For 12 single layers that contain tellurium, the electron affinity and effective hole mass were computed with r2SCAN+rVV10 in VASP, and the results appear in the table.

| crystal | electron affinity (eV) | hole mass (mₑ) |
|---|---|---|
| CoMoTeO6 | 4.901 | 5.77 |
| GeBi2Te4 | 4.166 | 0.68 |
| MoTe4Br | 4.050 | 0.65 |
| MoTe2 | 3.910 | 0.63 |
| WMoTe4 | 3.812 | 0.50 |
| BiSbTeSe2 | 4.666 | 0.48 |
| GeBiSbTe4 | 4.178 | 0.46 |
| GeSnSb4Te8 | 4.192 | 0.38 |
| BiSbTe2S | 4.355 | 0.29 |
| PbBi2Te4 | 4.301 | 0.27 |
| ScInTe3 | 4.605 | 0.24 |
| SnSb2Te4 | 4.182 | 0.16 |

- Across these crystals, the effective hole mass and the electron affinity appeared to vary independently.
- The 4 crystals that contain molybdenum had a mean effective hole mass of 1.89 mₑ, the rest one of 0.37 mₑ.
- No crystal in the table exceeded the effective hole mass of CoMoTeO6, which came to 5.77 mₑ, and none fell below the 0.16 mₑ of SnSb2Te4.